**Table of density, elastic constant C44 and bulk modulus for crystals of space group P-62m**

Here we list 7 crystals of space group P-62m together with their density, elastic constant C44 and bulk modulus. The values are results of SevenNet-l3i5 calculations that we run in SevenNet 0.13.0.

| crystal | density (g/cm³) | C44 (GPa) | bulk modulus (GPa) |
|---|---|---|---|
| PdPtGe | 13.125 | 21.4 | 157.7 |
| Ta4Ru2C3N3 | 12.594 | 55.0 | 175.2 |
| Zr3Al3PdIr2 | 8.845 | 31.8 | 154.1 |
| YGaTl | 8.322 | 12.2 | 66.5 |
| ZrHfMn2Si2 | 7.908 | 82.5 | 123.6 |
| Zr3Cu3PdSi2 | 7.234 | 76.9 | 124.9 |
| Na2OsSe4 | 5.743 | 11.1 | 28.6 |

The table places PdPtGe at one end of the density range, with 13.125 g/cm³, and Na2OsSe4 at the other, with 5.743 g/cm³. Most crystals that have a higher density also show a higher bulk modulus. Compare YGaTl with Zr3Cu3PdSi2: YGaTl has the higher density, 8.322 g/cm³ against 7.234 g/cm³, while its bulk modulus of 66.5 GPa is lower than the 124.9 GPa of Zr3Cu3PdSi2.